The table below lists the distance to the site's neighbours, change in volume per atom and substitution energy of 7 indium-doped crystals, calculated with PET-OMat-S in UPET.

| crystal | crystal structure | defect | mean distance to neighbours (Å) | change in volume (%) | substitution energy (eV) |
|---|---|---|---|---|---|
| La3SnO3 | C2/m | In-doped, cell of 28 atoms | 3.8780 | 0.07 | 0.710 |
| CdPb3Se4 | R-3m | In-doped, cell of 32 atoms | 2.9823 | -0.98 | 0.361 |
| Cd2TeSe | P-4m2 | In-doped, cell of 32 atoms | 2.7697 | 0.58 | 0.384 |
| NiPtSi | P-62m | In-doped, cell of 27 atoms | 2.7302 | 2.46 | 1.260 |
| SiGe5Sn2 | P3m1 | In-doped, cell of 32 atoms | 2.6070 | -0.13 | 0.362 |
| SiGe3 | P-4m2 | In-doped, cell of 64 atoms | 2.6006 | 1.06 | 0.641 |
| MgFeB4 | P6/mmm | In-doped, cell of 24 atoms | 2.5493 | 2.38 | 2.501 |

Looking at the change in volume per atom, In-doped CdPb3Se4 is at the low end of the table with -0.98 % and In-doped NiPtSi at the high end with 2.46 %. A higher substitution energy tends to come with a larger change in volume per atom in this table. In-doped La3SnO3 and In-doped Cd2TeSe go against this: In-doped La3SnO3 has a substitution energy of 0.710 eV and In-doped Cd2TeSe one of 0.384 eV, but the change in volume per atom is 0.07 % for In-doped La3SnO3 and 0.58 % for In-doped Cd2TeSe, so that of In-doped La3SnO3 is smaller. Each defect is neutral, and its energy is taken relative to the pure elements, with which atoms are exchanged.